### Crystals of space group Ima2 that contain sulfur: calculated volume per atom and lattice parameter b

Using UPET with PET-OMat-S, I obtained volume per atom and lattice parameter b for 7 crystals of space group Ima2 that contain sulfur. These are listed in the table. I derived the mean atomic mass from each formula. It is not a calculated result.

```
crystal,volume per atom (Å³),b (Å),mean atomic mass (u)
Ga2TeS,26.8,7.643,75
Tl2SeS,29.1,8.122,130
Mg2SeS,25.0,8.271,40
ZnCd3SeS3,25.4,8.330,72
In2TeS,30.7,8.519,97
CdHgSeS,28.4,8.622,106
Sn2SeS3,25.1,10.630,69
```

- The volume per atom and the mean atomic mass tend to rise together: a larger volume per atom usually comes with a higher mean atomic mass.
- In2TeS and Tl2SeS are an exception. In2TeS has the larger volume per atom (30.7 Å³ against 29.1 Å³). Yet its mean atomic mass is lower, at 97 u against 130 u.
- I find the largest volume per atom for In2TeS (30.7 Å³) and the smallest for Mg2SeS (25.0 Å³).